The following table collects density, volume per atom and effective electron mass for 7 crystals of space group I4/mmm. These are calculated values, obtained with PBE using VASP. The mean atomic mass follows from the formula alone, so it is not among the calculated results. Not every crystal in this list has necessarily been made, and calculations like these cannot show whether it can be. Some exist only on paper.

| crystal | density (g/cm³) | mean atomic mass (u) | volume per atom (Å³) | electron mass (mₑ) |
|---|---|---|---|---|
| Zr2HfO6 | 7.6 | 50.8 | 11.073 | 0.88 |
| YAl2GaN4 | 5.2 | 33.6 | 10.790 | 0.20 |
| Li2Nb2CdO7 | 4.9 | 35.3 | 11.912 | 0.45 |
| K2La2Ti3O10 | 4.8 | 38.8 | 13.501 | 0.64 |
| Li2AgF3 | 4.1 | 29.8 | 12.213 | 0.71 |
| Cs2InBiBr4Cl2 | 4.0 | 98.0 | 41.141 | 0.19 |
| Na12I2BrClO4 | 2.9 | 35.5 | 20.212 | 0.30 |

Among the crystals in the table, Cs2InBiBr4Cl2 has the largest volume per atom (41.141 Å³), and YAl2GaN4 has the smallest volume per atom (10.790 Å³). Crystals with a larger volume per atom tend to have a lower density.

Zr2HfO6 and YAl2GaN4 are one example that goes against this tendency. Zr2HfO6 has the larger volume per atom (11.073 Å³ against 10.790 Å³), but its density is higher: 7.6 g/cm³ against 5.2 g/cm³. Although Zr2HfO6 has the larger volume per atom, it is the denser of the two. Its atoms are heavier on average, 50.8 u against 33.6 u for YAl2GaN4, and since density is the mean atomic mass divided by the volume per atom, this explains the difference.